The 14 crystals of space group R3m in the table come with their band gaps. These are RPBE results from ABINIT. All calculations start from structures relaxed with PBEsol. Mean atomic masses were not calculated. They were taken from the formulas.

| crystal | band gap (eV) | mean atomic mass (u) |
|---|---|---|
| Ga4Sb3As | 0.000 | 89.9 |
| Si3Sn | 0.219 | 50.7 |
| Si4Ge | 0.593 | 37.0 |
| Zn2TeSe | 0.750 | 84.3 |
| InAlN2 | 0.971 | 42.5 |
| Ga4AsP3 | 1.395 | 55.8 |
| InGaZnO4 | 1.531 | 44.8 |
| SiC | 1.873 | 20.0 |
| ScZnInO4 | 2.126 | 41.3 |
| ZnAlInO4 | 2.134 | 38.7 |
| KNbO3 | 2.229 | 36.0 |
| GaAlN2 | 2.827 | 31.2 |
| ScAlN2 | 3.117 | 25.0 |
| AlBN2 | 3.240 | 16.5 |

AlBN2 has the largest band gap here (3.240 eV). Ga4Sb3As has the smallest (0.000 eV). Where the band gap is larger, the mean atomic mass is usually lower.

Compare InGaZnO4 (band gap 1.531 eV, mean atomic mass 44.8 u) with Si4Ge (band gap 0.593 eV, mean atomic mass 37.0 u). Here the crystal with the larger band gap has the higher mean atomic mass. KNbO3 and SiC are another exception. KNbO3 has the larger band gap, with 2.229 eV against 1.873 eV. Yet its mean atomic mass is higher, with 36.0 u against 20.0 u. The mean band gap is 2.458 eV for the 5 crystals that contain aluminium. It is 1.191 eV for all other entries.